**Crystals of two elements and their calculated formation energy, density and volume per atom**

The table below gives the formation energy, density and volume per atom of 12 crystals of two elements, as calculated with PBE+D3(BJ) in CP2K. It should be understood that the mean atomic mass follows from the formula and is not a calculated result.

```
crystal	structure	mean atomic mass (u)	formation energy (eV/atom)	density (g/cm³)	volume per atom (Å³)
AgO2	Cmcm	47	0.428	6.62	11.696
BAs	zinc blende	43	-0.013	5.22	13.628
SnC	wurtzite	65	0.811	6.65	16.315
SnO2	P3_121	50	-1.197	5.08	16.415
GeO2	P6_422	35	-1.415	3.48	16.627
GaS	R3m	51	-0.766	3.95	21.386
NaS	P-62m	28	-0.965	2.12	21.586
SrGa3	Cu3Au type	74	-0.235	5.53	22.281
GeS2	Ibam	46	-0.375	3.03	25.015
InAs	wurtzite	95	-0.174	5.47	28.810
GeSn	zinc blende	96	0.046	5.39	29.452
InPb2	I4/mmm	176	0.020	9.81	29.868
```

At the upper end of the range in formation energy stands SnC, with 0.811 eV/atom. At the lower end stands GeO2, with -1.415 eV/atom. The formation energy generally increases with the density. Where the density is higher, the formation energy is for the most part higher too. An exception is found in SnO2 and GeS2. The density of SnO2 is higher (5.08 g/cm³ against 3.03 g/cm³), but its formation energy, at -1.197 eV/atom, is lower than that of GeS2, at -0.375 eV/atom.